Summary of maximum shift of a host atom, gap between filled and empty levels, maximum atomic spin moment and outward shift of the neighbours for point defects in crystals that contain calcium

The following table gives maximum shift of a host atom, gap between filled and empty levels, maximum atomic spin moment and outward shift of the neighbours for 11 point defects in crystals that contain calcium. These are calculated values, obtained with VASP 6.6.1 at the r2SCAN level.

```
crystal     crystal structure                                               defect  max. shift of a host atom (Å)  gap between filled and empty levels (eV)  max. spin moment of an atom (μB)  mean outward shift of neighbours (Å)
CaLiN                    Pnma                         Ca vacancy, cell of 23 atoms                            2.3                                     0.000                               0.5                                 -0.41
Ca2PbO4                  Pbam                         Pb vacancy, cell of 27 atoms                            0.3                                     0.204                               0.7                                  0.26
Ba2CaWO6                 I4/m                         Ba vacancy, cell of 29 atoms                            0.3                                     0.259                               0.5                                  0.10
SrCaTi2O6               I-42m                         Ti vacancy, cell of 39 atoms                            0.2                                     0.000                               0.4                                  0.09
CaSeO4                 I4_1/a                         Ca vacancy, cell of 23 atoms                            0.2                                     0.040                               0.3                                  0.05
Ba3CaRu2O9           P6_3/mmc           Ba vacancy (site 1 of 2), cell of 29 atoms                            0.2                                     0.000                               1.2                                  0.03
CaCO3                    R-3c                         Ca vacancy, cell of 39 atoms                            0.2                                     0.000                               0.1                                  0.14
CaLi2SiO4               I-42m                         Ca vacancy, cell of 31 atoms                            0.1                                     0.023                               0.3                                  0.12
CaLiP                   P-62m  P vacancy (next to 3 Ca and 6 Li), cell of 26 atoms                            0.1                                     0.000                               0.0                                  0.05
CaCl2                fluorite                         Cl vacancy, cell of 23 atoms                            0.1                                     0.810                               0.0                                 -0.02
CaBr2                P4_2/mnm                         Ca vacancy, cell of 23 atoms                            0.1                                     0.000                               0.2                                  0.00
```

Crystals whose maximum shift of a host atom is larger mostly show a larger maximum atomic spin moment as well. The Ca vacancy in CaLiN and the Ba vacancy in Ba3CaRu2O9 are an exception: the maximum shift of a host atom of the Ca vacancy in CaLiN is larger (2.3 Å against 0.2 Å), but its maximum atomic spin moment of 0.5 μB is smaller than that of the Ba vacancy in Ba3CaRu2O9 (1.2 μB). For the 7 entries that contain oxygen, the mean maximum atomic spin moment is 0.5 μB. The remaining entries have a mean of 0.2 μB.